The 9 crystals with the antifluorite structure in the table were treated with WC in SIESTA 5.4.2, and their minimum direct gap and mean nearest-neighbour distance are given as calculated. The column of mean atomic mass is fixed by the composition and does not depend on the calculations.

| crystal | minimum direct gap (eV) | mean nearest-neighbour distance (Å) | mean atomic mass (u) |
|---|---|---|---|
| Li2O | 5.00 | 2.010 | 10.0 |
| Li2S | 4.08 | 2.476 | 15.3 |
| Mg2Si | 1.93 | 2.758 | 25.6 |
| Li2Te | 3.06 | 2.821 | 47.2 |
| Na2Se | 2.06 | 2.943 | 41.7 |
| Na2Te | 2.10 | 3.151 | 57.9 |
| Ca2Pb | 1.28 | 3.259 | 95.8 |
| K2Se | 2.50 | 3.282 | 52.4 |
| K2Te | 2.38 | 3.516 | 68.6 |

At the top of the mean nearest-neighbour distance scale stands K2Te with 3.516 Å, at the bottom Li2O with 2.010 Å. Crystals with a higher mean atomic mass tend to have a larger mean nearest-neighbour distance as well. Li2Te is an exception: its mean atomic mass is higher than that of Na2Se (47.2 u against 41.7 u), yet its mean nearest-neighbour distance is smaller (2.821 Å against 2.943 Å). Moving down the group gives a steady rise in mean nearest-neighbour distance: Li2Te 2.821 Å, Na2Te 3.151 Å, K2Te 3.516 Å.